### Calculated density, volume per atom and density of states near the Fermi level for crystals of space group R3m

Here 8 crystals of space group R3m appear with their density, volume per atom and density of states near the Fermi level, each computed with rev-vdW-DF2 using VASP.

| crystal | density (g/cm³) | volume per atom (Å³) | DOS within 0.2 eV of the Fermi level (states/eV per atom) |
|---|---|---|---|
| Si3C2 | 3.0 | 11.9 | 0.156 |
| B2TeC | 5.3 | 12.5 | 0.209 |
| AlGaAsN | 4.6 | 16.7 | 0.235 |
| HfSi3SnC3 | 6.3 | 13.8 | 0.301 |
| TiPbSe3 | 6.6 | 24.9 | 0.418 |
| ScGaGeTe4 | 5.9 | 28.2 | 0.424 |
| In2Se3 | 5.6 | 27.9 | 0.554 |
| ReMoTe4 | 8.5 | 25.7 | 0.721 |

A higher density of states near the Fermi level tends to go with a higher density. Compare In2Se3 with HfSi3SnC3: In2Se3 has the higher density of states near the Fermi level (0.554 states/eV per atom versus 0.301 states/eV per atom) but the lower density (5.6 g/cm³ versus 6.3 g/cm³). The mean density is 4.9 g/cm³ for the 3 crystals that contain carbon and 6.2 g/cm³ for all others. Of all entries, ReMoTe4 reaches the highest density (8.5 g/cm³), while Si3C2 stays at the lowest (3.0 g/cm³).